Below are 7 crystals of space group I4/m that contain oxygen. For each one, SIESTA calculations at the LDA level give the formation energy and lattice parameter a shown.

```
crystal    formation energy (eV/atom)  a (Å)
Sr2LiReO6                      -2.943   5.42
Sr2RuSnO6                      -2.408   5.54
Sr2TiSnO6                      -3.173   5.54
Sr2ZrSnO6                      -3.311   5.66
Sr2ZrHfO6                      -3.857   5.67
Sr2SnPbO6                      -2.412   5.70
Ca2TaBiO6                      -2.878   5.70
```

Knowing the formation energy of a crystal here tells you little about its lattice parameter a.